# Data for crystals that contain niobium: calculated volume per atom and formation energy

This table collects calculated volume per atom and formation energy for 9 crystals that contain niobium. The method throughout is PBEsol, and the program is VASP 6.6.1.

```
crystal,structure,volume per atom (Å³),formation energy (eV/atom)
HfTiNb2O8,Pm,11.531,-2.9944
HfNb2O6,P-3m1,10.162,-2.8535
Sr3Nb2SnO9,P-3m1,13.181,-2.7098
Hf4NbN5,R-3m,11.154,-1.8352
TaNb5N6,C2/m,10.521,-1.2161
HfNbMoN3,Imm2,10.706,-1.2064
Ta2Nb5P7,C2/m,15.901,-0.6844
Nb2VC3,Immm,10.326,-0.5520
NbCrC,P4/nmm,11.330,-0.4170
```

The formation energy ranges from -2.9944 eV/atom for HfTiNb2O8 to -0.4170 eV/atom for NbCrC. In this table the volume per atom and the formation energy show no clear relation to each other. The 3 crystals that contain oxygen have a mean formation energy of -2.8526 eV/atom. For the others the mean is -0.9852 eV/atom. The volume per atom hardly differs between Hf4NbN5 and NbCrC, at 11.154 Å³ and 11.330 Å³. Their formation energies, -1.8352 eV/atom and -0.4170 eV/atom, differ clearly.